The band gap, formation energy and lattice parameter a given here for 6 crystals of space group P2/m that contain selenium are computed values. They come from r2SCAN calculations carried out with the unnamed code. The mean atomic mass is given for reference. It is obtained from the formula, not from the calculations.

```
crystal       band gap (eV)  formation energy (eV/atom)  mean atomic mass (u)   a (Å)
TaNbSe5                 0.0                      −0.498                  95.5  5.2480
TaNb3Se8                0.0                      −0.785                  91.0  5.8858
ZrHf3Se8                0.3                      −1.422                 104.9  6.6054
Li2YSbTe2Se2            0.9                      −1.127                  79.7  7.2246
Li2YSbSe4               1.4                      −1.332                  67.6  6.9147
FeRuSe4                 0.8                      −0.395                  78.8  4.8542
```

Of all crystals listed, Li2YSbTe2Se2 has the largest lattice parameter a (7.2246 Å). FeRuSe4 has the smallest lattice parameter a (4.8542 Å). In this table, the formation energy mostly falls as the lattice parameter a rises. A few crystals may depart from this. Compare Li2YSbTe2Se2 with ZrHf3Se8. The lattice parameter a is 7.2246 Å for Li2YSbTe2Se2 and 6.6054 Å for ZrHf3Se8. The formation energy, however, is −1.127 eV/atom for Li2YSbTe2Se2 and −1.422 eV/atom for ZrHf3Se8, so that of Li2YSbTe2Se2 is higher.